My calculations with r2SCAN in GPAW 26.7.0 gave the elastic constant C33, longitudinal speed of sound and Poisson's ratio of the 12 elemental crystals shown in the table.

```
crystal        C33 (GPa)  longitudinal speed of sound (km/s)  Poisson's ratio
Al (P6_3/mmc)      136.0                                 7.1            0.317
Zr (P6/mmm)        209.7                                 5.0            0.279
Sn (I4/mmm)         81.4                                 3.0            0.400
C (I4/mmm)        1257.6                                17.4            0.109
Te (P3_121)         62.6                                 2.4            0.218
Ti (P6/mmm)        273.8                                 6.8            0.253
Pb (hcp)            53.7                                 2.2            0.408
Si (I4/mmm)        198.7                                 8.4            0.260
Al (hcp)           141.6                                 6.9            0.342
Tl (hcp)            57.9                                 1.8            0.428
Cu (hcp)           285.8                                 5.0            0.350
Si (P6_3/mmc)      224.7                                 9.0            0.216
```

The longitudinal speed of sound and the Poisson's ratio mostly move in opposite directions: when the longitudinal speed of sound is higher, the Poisson's ratio is usually lower. I noticed at least one case that does not fit. With 6.9 km/s, the longitudinal speed of sound of Al (hcp) is higher than the 2.4 km/s of Te, but the Poisson's ratio of Al (hcp) is higher, at 0.342 against 0.218. At the top of the range for longitudinal speed of sound is C with 17.4 km/s, and at the bottom is Tl with 1.8 km/s.